# Calculated minimum direct gap and electron affinity of films that contain oxygen

Calculations with PBEsol+U in SIESTA supply the minimum direct gap and electron affinity of 11 films that contain oxygen, and these values make up the table below. The geometries were not optimized anew: they had been relaxed beforehand with PBEsol.

```
crystal           crystal structure    film  minimum direct gap (eV)  electron affinity (eV)
TiGe2O6(001)                     C2  17.3 Å                    3.937                    4.16
ZrTiO4(010)                    P2/c   5.1 Å                    3.919                    3.99
TiSiO4(100)                    Cmmm   6.2 Å                    3.603                    4.31
MgTi2O5(001)                   Cmcm   5.0 Å                    3.464                    2.45
TiO2(010)                      Pbca   9.2 Å                    2.856                    4.88
TiSnO4(100)                  Pmn2_1   6.2 Å                    1.575                    5.03
AlCuO2(100)                  Pna2_1  13.0 Å                    1.369                    4.20
Cs2CuAuO2(010)                 C2/m   8.7 Å                    1.301                    1.21
Cu2O(111)                     Pn-3m   4.9 Å                    1.126                    4.47
ScInCu2O4(010)                 C2/m   6.5 Å                    1.123                    3.69
AlInCu2O4(11-20)              P-3m1   4.6 Å                    0.631                    4.23
```

No consistent connection between the electron affinity and the minimum direct gap can be discerned in these data. Of the crystals in the table, TiSnO4(100) has the largest electron affinity, at 5.03 eV, and Cs2CuAuO2(010) the smallest, at 1.21 eV. The electron affinity hardly distinguishes TiSiO4(100) (4.31 eV) from AlInCu2O4(11-20) (4.23 eV). The minimum direct gap, however, does: 3.603 eV for TiSiO4(100), 0.631 eV for AlInCu2O4(11-20).